**Calculated density of states near the Fermi level, defect formation energy, maximum shift of a host atom and outward shift of the neighbours for a set of carbon vacancies**

The following table summarizes calculated density of states near the Fermi level, defect formation energy, maximum shift of a host atom and outward shift of the neighbours for 16 carbon vacancies. The calculations employed r2SCAN as implemented in the unnamed code.

| crystal | crystal structure | defect | DOS within 0.4 eV of the Fermi level (states/eV per atom) | defect formation energy (eV) | max. shift of a host atom (Å) | mean outward shift of neighbours (Å) |
|---|---|---|---|---|---|---|
| Si4GeSn2C5 | Cm | C vacancy (site 4 of 5), cell of 35 atoms | 0.0 | 1.5 | 1.0 | -0.264 |
| Si4GeSnC4 | Cm | C vacancy (site 1 of 4), cell of 29 atoms | 0.2 | 1.4 | 0.2 | -0.066 |
| NbWCN | Pmm2 | C vacancy, cell of 31 atoms | 0.2 | 3.1 | 0.0 | 0.013 |
| GePb4C3 | P-4m2 | C vacancy (site 1 of 2), cell of 31 atoms | 0.2 | -2.9 | 0.5 | -0.193 |
| ZrTi2C3 | P-3m1 | C vacancy (next to 6 Ti), cell of 23 atoms | 0.2 | 1.2 | 0.1 | 0.087 |
| GeSn2C | P-4m2 | C vacancy, cell of 31 atoms | 0.2 | -1.4 | 0.3 | -0.100 |
| MoC | WC type | C vacancy, cell of 35 atoms | 0.2 | 1.8 | 0.0 | 0.020 |
| Hf2TiCN2 | I4/mmm | C vacancy, cell of 29 atoms | 0.3 | 1.8 | 0.1 | 0.094 |
| Nb2WSi3C6 | P3m1 | C vacancy (site 5 of 6), cell of 47 atoms | 0.3 | 1.0 | 0.3 | -0.248 |
| ZrTa4C5 | C2/m | C vacancy (next to 5 Ta and 1 Zr), cell of 29 atoms | 0.3 | 0.9 | 0.1 | 0.088 |
| LaBC | I4mm | C vacancy, cell of 23 atoms | 0.4 | 1.2 | 1.3 | -1.338 |
| Nb2Si3C5 | Imm2 | C vacancy (site 2 of 3), cell of 29 atoms | 0.4 | 0.6 | 0.3 | -0.143 |
| Nb6BC3 | Amm2 | C vacancy (next to 1 B), cell of 29 atoms | 0.4 | 1.2 | 0.1 | -0.023 |
| Nb2AlC | P6_3/mmc | C vacancy, cell of 31 atoms | 0.4 | 2.6 | 0.0 | 0.010 |
| TaNbCN | Pmm2 | C vacancy, cell of 31 atoms | 0.5 | 1.7 | 0.1 | 0.046 |
| Ti8C5 | R-3m | C vacancy (site 3 of 3), cell of 25 atoms | 0.6 | 0.0 | 0.1 | 0.068 |

A larger outward shift of the neighbours is, for the most part, accompanied by a smaller maximum shift of a host atom. A counterexample is given by the C vacancy in ZrTi2C3 and the C vacancy in Nb2AlC. With an outward shift of the neighbours of 0.087 Å, the C vacancy in ZrTi2C3 exceeds the C vacancy in Nb2AlC (0.010 Å) in this respect, but its maximum shift of a host atom, 0.1 Å, is larger than the 0.0 Å found for the C vacancy in Nb2AlC. Among the crystals considered, the C vacancy in Hf2TiCN2 has the largest outward shift of the neighbours (0.094 Å), while the C vacancy in LaBC has the smallest (-1.338 Å).

Only neutral defects are treated, and the energies are referenced to the pure elements as the source and sink of exchanged atoms.